## Crystals that contain hafnium: calculated effective hole masses

The table lists the effective hole masses of 14 crystals that contain hafnium, calculated with PBE in GPAW. The mean atomic mass requires no calculation beyond the formula itself.

```
crystal             mean atomic mass (u)  hole mass (mₑ)
Hf2SiN4 (I-42d)                       63            0.96
MgHf2ZnO6 (R3)                        54            1.49
SrCaHfGeO6 (F-43m)                    47            1.21
HfSi2GeO8 (Pmmm)                      36            1.81
HfSiGe2O8 (P-1)                       40            1.58
HfTiPb2O6 (P4mm)                      74            0.57
HfSi4GeN8 (F-43m)                     34            1.33
HfSiO4 (P2_1/c)                       45            2.18
Zr2HfSi3C6 (P31m)                     43            0.38
Hf2SiSnO8 (P-1)                       53            2.10
Zr3HfO8 (P1)                          48            1.91
MgHfO3 (Cmce)                         50            1.46
Hf3PtS8 (R-3m)                        82            0.74
MgHfAl2O6 (Pmma)                      35            1.21
```

Sorting by mean atomic mass gives no clear order in effective hole mass. Averaged over the 10 crystals that contain oxygen, the effective hole mass is 1.55 mₑ, compared with 0.85 mₑ for the rest.

Whether each of these crystals can be made is not shown by calculations of this kind. Some of them exist only on paper.